This table holds band gap, mean nearest-neighbour distance, layer spacing and electron affinity for 9 sheets that contain chlorine. The values come from PBE+D3(BJ) calculations in Quantum ESPRESSO 7.5.

| crystal | form | band gap (eV) | mean nearest-neighbour distance (Å) | layer spacing (Å) | electron affinity (eV) |
|---|---|---|---|---|---|
| InSb2S4Cl | 2 layers | 1.584 | 2.55 | 5.59 | 4.282 |
| NaBiCl4 | 2 layers | 2.800 | 2.73 | 5.78 | 4.750 |
| LiBiCl4 | 3 layers | 2.857 | 2.63 | 5.91 | 4.592 |
| AlAgCl4 | 3 layers | 2.965 | 2.39 | 5.67 | 3.502 |
| CdBiClO2 | 2 layers | 3.031 | 2.24 | 6.04 | 4.036 |
| CdCl2 | parallel, Cl over Cd | 3.765 | 2.65 | 5.89 | 4.226 |
| ZnCd2Cl6 | 2 layers | 3.857 | 2.55 | 5.89 | 4.043 |
| CaCdCl4 | 2 layers | 3.963 | 2.68 | 5.83 | 4.054 |
| ZnCl2 | 3 layers | 3.971 | 2.29 | 5.44 | 3.709 |

The mean nearest-neighbour distance ranges from 2.24 Å for CdBiClO2 to 2.73 Å for NaBiCl4. The electron affinity tends to be larger where the mean nearest-neighbour distance is larger. AlAgCl4 runs against this: its mean nearest-neighbour distance is larger than that of CdBiClO2 (2.39 Å against 2.24 Å), but its electron affinity is smaller (3.502 eV against 4.036 eV).